Table of minimum direct gap and ionisation energy for films with (100) faces that contain oxygen

The minimum direct gap and ionisation energy of 9 films with (100) faces that contain oxygen were calculated with r2SCAN. The program was the unnamed code. The results are in the table.

| crystal | crystal structure | film | minimum direct gap (eV) | ionisation energy (eV) |
|---|---|---|---|---|
| HfO2(100) | P4_2/nmc | 7.2 Å | 4.41 | 6.131 |
| Sc2O3(100) | C2/m | 22.5 Å | 4.31 | 6.813 |
| AlGaO3(100) | C2/m | 6.0 Å | 4.07 | 7.489 |
| ZrTiO4(100) | Pmma | 3.9 Å | 3.58 | 7.397 |
| SnSiO4(100) | I-4 | 10.5 Å | 3.01 | 8.046 |
| LiInO2(100) | I4_1/amd | 10.8 Å | 2.65 | 5.626 |
| AlGaTeO6(100) | P-42_1m | 9.1 Å | 1.81 | 8.112 |
| Hf2Ti2SeO7(100) | – | 12 Å, Se at the surface | 1.51 | 6.213 |
| Al2In2S5O(100) | C2 | 4.5 Å | 1.40 | 6.013 |

In this table, knowing the ionisation energy does not tell us much about the minimum direct gap. Compare HfO2(100) with Hf2Ti2SeO7(100). The ionisation energy is almost equal, 6.131 eV and 6.213 eV. But the minimum direct gap is 4.41 eV for HfO2(100) and 1.51 eV for Hf2Ti2SeO7(100).